Calculated maximum shift of a host atom, outward shift of the neighbours and defect formation energy of point defects in crystals that contain copper

This table holds calculated values for 10 point defects in crystals that contain copper. It gives their maximum shift of a host atom, outward shift of the neighbours and defect formation energy. MACE-MPA-0 in MACE 0.3.16 was used.

| crystal | crystal structure | defect | max. shift of a host atom (Å) | mean outward shift of neighbours (Å) | defect formation energy (eV) |
|---|---|---|---|---|---|
| TaAlCu | Amm2 | Ta vacancy (next to 5 Al, 7 Cu and 4 Ta), cell of 35 atoms | 0.12 | 0.02 | 2.84 |
| Co3CuN | Pm-3m | Cu vacancy, cell of 34 atoms | 0.02 | 0.01 | 1.25 |
| CuBi | NiAs type | Cu-on-Bi antisite, cell of 32 atoms | 0.13 | -0.13 | 0.92 |
| Cu3Ge | P6_3/mmc | Cu-on-Ge antisite, cell of 24 atoms | 0.03 | -0.02 | -0.04 |
| Cu4SbAs | P4mm | Cu vacancy (next to 1 As, 4 Cu and 4 Sb), cell of 23 atoms | 0.07 | -0.01 | 0.05 |
| Ni2CuAg3Sn2 | Amm2 | Ni-on-Cu antisite, cell of 32 atoms | 0.17 | -0.02 | 0.00 |
| Cd3Cu2Sn3O8 | C2 | Sn vacancy (site 1 of 2), cell of 31 atoms | 1.83 | 0.39 | 1.16 |
| TaCuO3 | Cmcm | Cu vacancy, cell of 29 atoms | 0.50 | 0.12 | -0.48 |
| TaAl10Cu | R-3 | Al vacancy (next to 9 Al and 3 Cu), cell of 35 atoms | 0.09 | -0.03 | 0.56 |
| TaAl7CuMo2 | Cm | Mo vacancy (next to 9 Al and 3 Cu), cell of 32 atoms | 0.25 | -0.05 | 0.78 |

The outward shift of the neighbours is largest for the Sn vacancy in Cd3Cu2Sn3O8 (0.39 Å) and smallest for the Cu-on-Bi antisite in CuBi (-0.13 Å). Knowing the outward shift of the neighbours does not help to predict the maximum shift of a host atom in this set.

We treat neutral defects only. The energies assume exchange of atoms with the pure elements.